I ran PBEsol calculations in GPAW 26.7.0 for 7 films that contain arsenic. The table gives the resulting band gap, electron affinity and ionisation energy for each of them. I took crystal structures that had already been relaxed with PBE.

| crystal | crystal structure | film | band gap (eV) | electron affinity (eV) | ionisation energy (eV) |
|---|---|---|---|---|---|
| AlGaAsN(11-20) | R3m | 7.2 Å | 0.39 | 4.66 | 5.05 |
| InAs(110) | zinc blende | 6.6 Å | 0.49 | 4.47 | 4.96 |
| Al2SbAs(11-20) | R3m | 10.6 Å | 0.53 | 4.35 | 4.89 |
| GaInSbAs(11-20) | P3m1 | 6.6 Å | 0.75 | 4.22 | 4.97 |
| GaIn2Sb2As(010) | Cm | 9.0 Å | 0.85 | 3.79 | 4.64 |
| ScAlAs2(11-20) | R-3m | 3.8 Å | 0.86 | 3.96 | 4.82 |
| GaAs(10-10) | wurtzite | 10.5 Å | 0.88 | 4.08 | 4.97 |

The largest band gap in the table belongs to GaAs(10-10) (0.88 eV), the smallest to AlGaAsN(11-20) (0.39 eV). On the whole, electron affinity falls as band gap rises in this table, though not in every case. There are exceptions, such as GaAs(10-10) and GaIn2Sb2As(010): GaAs(10-10) has the larger band gap (0.88 eV against 0.85 eV), yet its electron affinity is larger (4.08 eV against 3.79 eV).